Listed are 10 films with (111) faces with their surface energy and work function, as calculated with PBEsol in GPAW.

| crystal | crystal structure | film | surface energy (J/m²) | work function (eV) |
|---|---|---|---|---|
| Cs2GeI6(111) | Fm-3m | 19.6 Å | 0.07 | 5.48 |
| NiAu3(111) | Cu3Au type | 9.1 Å | 1.14 | 5.31 |
| Co(111) | fcc | 16.0 Å | 2.48 | 5.19 |
| Cu3Pd(111) | Cu3Au type | 6.3 Å | 1.61 | 5.07 |
| Pd3Sn(111) | Cu3Au type | 6.9 Å | 1.38 | 4.83 |
| HfAl3(111) | Cu3Au type | 11.7 Å | 1.15 | 4.46 |
| Mg3Pd(111) | Cu3Au type | 12.0 Å | 0.91 | 4.07 |
| Fe(111) | bcc | 4.9 Å | 3.25 | 4.06 |
| Al(111) | fcc | 7.0 Å | 0.93 | 3.98 |
| K(111) | bcc | 12.0 Å | 0.15 | 2.18 |

In this set, the surface energy does not follow the work function in any clear way. For Mg3Pd(111) and Fe(111), the work function is nearly equal (4.07 eV, 4.06 eV), whereas the surface energy is clearly not (0.91 J/m², 3.25 J/m²).